Listed below are 15 crystals that contain strontium with their band gaps, as obtained from DD-r2SCANH calculations in VASP. The geometries are those obtained from an earlier relaxation with r2SCAN. No calculation is required for the mean atomic mass, which is fixed by the formula.

| crystal | structure | band gap (eV) | mean atomic mass (u) |
|---|---|---|---|
| Ba2SrO3 | Cmcm | 4.97 | 68 |
| SrHfO3 | I4/mcm | 6.56 | 63 |
| BaSr2O3 | Cmcm | 5.24 | 60 |
| BaSrCu2S2F2 | P4mm | 3.48 | 57 |
| BaSr5O6 | P-62m | 5.49 | 56 |
| SrBiAsO6 | P312 | 4.32 | 52 |
| SrO | NiAs type | 5.78 | 52 |
| Sr2HfTiO6 | I4/m | 4.79 | 50 |
| SrMg2AsP | P3m1 | 2.27 | 48 |
| Sr6GeO8 | Fm-3m | 4.20 | 48 |
| SrCaO2 | P4/mmm | 6.30 | 40 |
| SrC2 | C2/m | 4.99 | 37 |
| SrAs2O6 | P-31m | 7.26 | 37 |
| SrTiO3 | I4/mcm | 3.60 | 37 |
| SrSiO3 | cubic perovskite | 6.25 | 33 |

Within this set of crystals, the band gap cannot be inferred from the mean atomic mass, since no clear connection between the two is present. When the table is divided into the 12 crystals that contain oxygen and the rest, mean values of the band gap of 5.40 eV and 3.58 eV are found.